Below are mean nearest-neighbour distance and band gap for 10 crystals of space group Imm2. Every value comes from LDA calculations done in CP2K 2026.2.

```
crystal,mean nearest-neighbour distance (Å),band gap (eV)
GaIn4SbAs4,2.56,0.000
Ga2InP3,2.37,1.151
SiGe5,2.39,0.490
Al4GaAs5,2.44,1.484
CdHg2Te3,2.80,0.000
Sc2Al2GaN5,1.93,2.463
Al4GaSb5,2.63,0.987
MgCd2Se2S,2.51,1.062
Hg5TeSe2S2,2.60,0.000
GaInBN3,1.83,1.196
```

Al4GaSb5 and Hg5TeSe2S2 have nearly the same mean nearest-neighbour distance (2.63 Å and 2.60 Å), but their band gap differs clearly: 0.987 eV against 0.000 eV. Sorting by mean nearest-neighbour distance roughly reverses the order by band gap, with a larger mean nearest-neighbour distance usually meaning a smaller band gap. Compared with Ga2InP3, Al4GaAs5 has a larger mean nearest-neighbour distance, 2.44 Å against 2.37 Å, and nevertheless a larger band gap, 1.484 eV against 1.151 eV. Among the 3 crystals that contain aluminium, the mean band gap comes to 1.645 eV, while the others have a mean of 0.557 eV.